For 8 crystals with the antifluorite structure, we calculated the longitudinal speed of sound, elastic constant C11 and volume per atom with LDA, using CP2K 2026.2. The results are collected in the table below.

```json
[
  {"crystal": "Cs2Te", "longitudinal speed of sound (km/s)": 2.15, "C11 (GPa)": 20.70, "volume per atom (Å³)": 54.557},
  {"crystal": "Rb2Te", "longitudinal speed of sound (km/s)": 2.53, "C11 (GPa)": 22.99, "volume per atom (Å³)": 47.818},
  {"crystal": "K2Te", "longitudinal speed of sound (km/s)": 3.09, "C11 (GPa)": 26.48, "volume per atom (Å³)": 42.046},
  {"crystal": "Cd2Ge", "longitudinal speed of sound (km/s)": 3.21, "C11 (GPa)": 75.73, "volume per atom (Å³)": 22.108},
  {"crystal": "Na2Te", "longitudinal speed of sound (km/s)": 3.45, "C11 (GPa)": 36.60, "volume per atom (Å³)": 30.441},
  {"crystal": "Ca2Sn", "longitudinal speed of sound (km/s)": 4.48, "C11 (GPa)": 71.35, "volume per atom (Å³)": 33.801},
  {"crystal": "Ca2Ge", "longitudinal speed of sound (km/s)": 5.09, "C11 (GPa)": 87.54, "volume per atom (Å³)": 29.559},
  {"crystal": "Cu2C", "longitudinal speed of sound (km/s)": 6.36, "C11 (GPa)": 392.38, "volume per atom (Å³)": 9.706}
]
```

Broadly, where the longitudinal speed of sound is higher, the elastic constant C11 is higher too. Na2Te and Cd2Ge run against this pattern. Na2Te has the higher longitudinal speed of sound (3.45 km/s vs. 3.21 km/s), and still its elastic constant C11, 36.60 GPa, is lower than the 75.73 GPa found for Cd2Ge. Averaged over the 4 crystals that contain tellurium, the longitudinal speed of sound is 2.80 km/s. For the remaining crystals it is 4.79 km/s.